Volume per atom and formation energy of selected crystals of space group Im-3 that contain lead

Calculated values of volume per atom and formation energy are tabulated for 7 crystals of space group Im-3 that contain lead. The method is PBE and the program VASP. The mean atomic mass is not a calculated result. It follows from the formula.

<table>
<tr><th>crystal</th><th>volume per atom (Å³)</th><th>mean atomic mass (u)</th><th>formation energy (eV/atom)</th></tr>
<tr><td>V4Mn3PbO12</td><td>10.49</td><td>38</td><td>−1.98</td></tr>
<tr><td>Y12Co6Pb</td><td>24.09</td><td>86</td><td>−0.27</td></tr>
<tr><td>Y12Ni6Pb</td><td>24.34</td><td>86</td><td>−0.39</td></tr>
<tr><td>Y12Fe6Pb</td><td>24.57</td><td>85</td><td>−0.11</td></tr>
<tr><td>Tb12Mn6Pb</td><td>24.73</td><td>129</td><td>0.04</td></tr>
<tr><td>Pr12Ni6Pb</td><td>27.56</td><td>118</td><td>−0.27</td></tr>
<tr><td>La12Ni6Pb</td><td>28.45</td><td>117</td><td>−0.32</td></tr>
</table>

Where the volume per atom is larger, the mean atomic mass is mostly higher too. La12Ni6Pb and Tb12Mn6Pb go against this: La12Ni6Pb has the larger volume per atom (28.45 Å³ against 24.73 Å³), yet its mean atomic mass is lower (117 u against 129 u).